Each of the 9 point defects in crystals that contain iridium below appears with its distance to the site's neighbours, substitution energy, density of states near the Fermi level and change in volume per atom. The values come from calculations with r2SCAN in VASP.

| crystal | crystal structure | defect | mean distance to neighbours (Å) | substitution energy (eV) | DOS within 0.4 eV of the Fermi level (states/eV per atom) | change in volume (%) |
|---|---|---|---|---|---|---|
| IrO2 | P4_2/mnm | Ca-doped, cell of 24 atoms | 2.1726 | −3.094 | 0.534 | 3.7 |
| IrRu | R-3m | Ni-doped, cell of 32 atoms | 2.6905 | 0.268 | 0.926 | −0.5 |
| YIr2Si2 | I4/mmm | Ge-doped, cell of 25 atoms | 2.4674 | 0.805 | 0.294 | 0.7 |
| TiIr3 | Cu3Au type | V-doped, cell of 32 atoms | 2.6999 | 0.893 | 0.671 | −0.4 |
| Li2GaIr | F-43m | Zn-doped, cell of 32 atoms | 2.5731 | 0.900 | 0.267 | 0.2 |
| InIr3 | Cu3Au type | Cd-doped, cell of 32 atoms | 2.8023 | 0.904 | 0.939 | −0.1 |
| Al4RhIr | P4/mmm | Mn-doped, cell of 24 atoms | 2.5724 | 1.596 | 0.305 | 0.1 |
| ScIr2 | cubic Laves | Mg-doped, cell of 24 atoms | 3.0836 | 1.632 | 0.745 | −0.2 |
| Al3CoCuIr | P4mm | Cd-doped, cell of 24 atoms | 2.7173 | 1.729 | 0.236 | 2.4 |

Ni-doped IrRu has the smallest change in volume per atom of the set and Ca-doped IrO2 the largest, with −0.5 % and 3.7 %. The table shows a tendency for the density of states near the Fermi level to decrease as the change in volume per atom increases.

Compare Ca-doped IrO2 with Zn-doped Li2GaIr: the change in volume per atom of Ca-doped IrO2, 3.7 %, exceeds that of Zn-doped Li2GaIr, 0.2 %, yet the density of states near the Fermi level of Ca-doped IrO2, 0.534 states/eV per atom, is higher than the 0.267 states/eV per atom of Zn-doped Li2GaIr. We also find the reverse behaviour for Cd-doped InIr3 and V-doped TiIr3: the change in volume per atom of Cd-doped InIr3 (−0.1 %) is larger than that of V-doped TiIr3 (−0.4 %), but the density of states near the Fermi level of Cd-doped InIr3 (0.939 states/eV per atom) is higher than that of V-doped TiIr3 (0.671 states/eV per atom). Each defect is neutral, and its energy counts atoms as exchanged with the pure elements.